### Density and volume per atom of crystals of two elements

For 11 crystals of two elements, we calculated the density and volume per atom with PBEsol+SOC in VASP 6.6.1, and the results are collected in the table below. From the formula alone, the mean atomic mass is fixed, so it is not a computed result.

```
crystal     structure  mean atomic mass (u)  density (g/cm³)  volume per atom (Å³)
Mo2N             R-3m                    69             9.69                 11.76
AlRu        CsCl type                    64             8.06                 13.19
MnAl3           Fm-3m                    34             4.15                 13.61
ScGa3      Cu3Au type                    64             6.37                 16.56
MoS2              R3m                    53             4.95                 17.91
ZrS2            P-6m2                    52             4.76                 18.07
YCu         CsCl type                    76             6.28                 20.17
CdS          wurtzite                    72             4.83                 24.86
Bi2Se3           R-3m                   131             7.66                 28.38
SrTe        rock salt                   108             4.94                 36.19
K2Ir     antifluorite                    90             4.12                 36.34
```

Across the table, volume per atom and mean atomic mass broadly rise together. For ZrS2 and Mo2N, the trend does not hold: the volume per atom is 18.07 Å³ for ZrS2 and 11.76 Å³ for Mo2N, whereas the mean atomic mass is 52 u and 69 u, respectively, so the mean atomic mass of ZrS2 is lower. The volume per atom ranges from 11.76 Å³ for Mo2N to 36.34 Å³ for K2Ir.